Recorded below are the density of states near the Fermi level and work function of 8 films that contain aluminium. Every value was calculated with PBEsol using VASP.

```
crystal            crystal structure                     film  DOS within 0.2 eV of the Fermi level (states/eV per atom)  work function (eV)
Li9Al4(001)                     C2/m                    5.2 Å                                                        0.3                2.90
Li4AlCu2Ag(11-20)               R-3m                   10.6 Å                                                        0.4                3.38
Al3Ag(11-20)                       –  10 Å, Ag at the surface                                                        0.4                4.18
TaAlGa2(100)                       –   8 Å, Al at the surface                                                        0.5                4.51
LaAl3Cu(100)                    I4mm                    6.4 Å                                                        0.7                3.86
NbAlMo(11-20)                   P3m1                    9.0 Å                                                        0.9                4.51
TiAlNi2(110)                 Heusler                    4.1 Å                                                        1.1                4.36
TiAl(101)                     P4/mmm                    4.6 Å                                                        1.6                4.41
```

Sorting the table by work function shows the density of states near the Fermi level increasing for the most part. A departure from this is found for TaAlGa2(100) and TiAlNi2(110). Although the work function of TaAlGa2(100) is larger (4.51 eV versus 4.36 eV), its density of states near the Fermi level is lower (0.5 states/eV per atom versus 1.1 states/eV per atom).